Crystals that contain oxygen: calculated minimum optical phonon frequency and maximum zone-centre phonon frequency without LO shift

The table below lists the minimum optical phonon frequency and maximum zone-centre phonon frequency without LO shift of 7 crystals that contain oxygen, all calculated with HSEsol in the unnamed code.

| crystal | structure | min. optical phonon at Γ (cm⁻¹) | max. phonon at Γ, no LO shift (cm⁻¹) |
|---|---|---|---|
| ZrSiO4 | I4_1/amd | 139.43 | 1037.20 |
| Ca2ScRuO6 | Fm-3m | −224.65 | 916.25 |
| AlCuO2 | P6_3/mmc | 71.57 | 886.67 |
| Sr2ScRuO6 | Fm-3m | −130.14 | 872.93 |
| Ba2ScRuO6 | Fm-3m | 124.10 | 803.95 |
| LaLuO3 | Pnma | 74.43 | 647.01 |
| InAgO2 | R-3m | 84.36 | 637.94 |

- The minimum optical phonon frequency is highest for ZrSiO4, at 139.43 cm⁻¹, and lowest for Ca2ScRuO6, at −224.65 cm⁻¹.
- In this set of crystals, knowing the minimum optical phonon frequency tells us little about the maximum zone-centre phonon frequency without LO shift.
- Among the crystals, 3 contain ruthenium. Their mean minimum optical phonon frequency is −76.90 cm⁻¹, against 92.45 cm⁻¹ for the others.
- Consider Ca2ScRuO6 −224.65 cm⁻¹, Sr2ScRuO6 −130.14 cm⁻¹, Ba2ScRuO6 124.10 cm⁻¹. Here one element moves down its group while the rest stays the same, and the minimum optical phonon frequency grows with every step.

When a phonon frequency in the table carries a minus sign, the mode is in fact imaginary. Such a mode indicates that the structure is unstable in the form considered here, and the entry should be read with that in mind.